Maximum shift of a host atom, defect formation energy and outward shift of the neighbours across point defects in crystals that contain tellurium

For 10 point defects in crystals that contain tellurium I calculated the maximum shift of a host atom, defect formation energy and outward shift of the neighbours with rVV10, using the unnamed plane-wave code, and collected the results in the table below.

| crystal | crystal structure | defect | max. shift of a host atom (Å) | defect formation energy (eV) | mean outward shift of neighbours (Å) |
|---|---|---|---|---|---|
| WMo3Te8 | Imm2 | Te vacancy (site 2 of 4), cell of 23 atoms | 0.10 | 2.7 | -0.087 |
| NbWTe2Se2 | P-6m2 | Nb-on-W antisite, cell of 24 atoms | 0.03 | -1.4 | 0.031 |
| Ge4TeSeS2 | Pm | Ge vacancy (site 1 of 4), cell of 31 atoms | 0.21 | 1.0 | -0.139 |
| Pt5Te2Se8 | P-3m1 | Se-on-Pt antisite (site 2 of 3), cell of 45 atoms | 0.15 | 1.4 | 0.148 |
| Sc2GeTe2Se2 | R3m | Se-on-Ge antisite, cell of 28 atoms | 0.27 | 0.8 | 0.248 |
| GeSnTeSe | Pm | Se-on-Ge antisite (next to 1 Se and 2 Te), cell of 32 atoms | 0.60 | 1.1 | 0.318 |
| Ge2Sb2Te5 | P-3m1 | Te vacancy (next to 3 Ge and 3 Sb), cell of 35 atoms | 0.25 | 1.9 | -0.044 |
| CuTe | Pmmn | Cu vacancy, cell of 31 atoms | 0.23 | 0.2 | -0.094 |
| GeBi2Te4 | R3m | Ge vacancy, cell of 27 atoms | 0.20 | 1.3 | -0.042 |
| TeSe | P2 | Se-on-Te antisite (next to 1 Se and 1 Te), cell of 24 atoms | 0.10 | 0.0 | -0.091 |

The highest defect formation energy in the table belongs to the Te vacancy in WMo3Te8 (2.7 eV). The lowest belongs to the Nb-on-W antisite in NbWTe2Se2 (-1.4 eV). There is no clear trend linking defect formation energy and maximum shift of a host atom among the entries here. Averaged over the 6 crystals that contain selenium, the defect formation energy comes to 0.5 eV, compared with 1.5 eV for the remaining ones.

All defects here are neutral. Their energies refer to atoms exchanged with the pure elements.